# The surface energy and band gap of films that contain arsenic

Calculations with PBEsol in Quantum ESPRESSO supplied the surface energy and band gap of the 10 films that contain arsenic shown in the table.

```
crystal            crystal structure    film  surface energy (J/m²)  band gap (eV)
GaAs(110)                zinc blende  16.1 Å                    0.7           0.81
GaIn2As3(010)                   Imm2  12.6 Å                    0.6           0.49
GaIn4As3P2(11-20)                R3m   6.3 Å                    0.6           0.42
Ga3In2As4P(11-20)                R3m   6.1 Å                    0.7           0.32
Al5As2P3(11-20)                  R3m   5.9 Å                    1.0           0.26
NiAs(11-20)                NiAs type   5.4 Å                    1.3           0.00
NbAs(110)                     I4_1md   8.5 Å                    2.1           0.00
ZnCoAsBr(11-20)                  R3m   7.0 Å                    0.2           0.00
TaAsP(100)                      C2/m   8.0 Å                    1.6           0.00
AuAsTe2(11-20)                  P3m1   9.4 Å                    0.1           0.00
```

Of all entries, the highest surface energy belongs to NbAs(110) (2.1 J/m²) and the lowest surface energy to AuAsTe2(11-20) (0.1 J/m²). Knowing the surface energy of one of these crystals gives little indication of its band gap.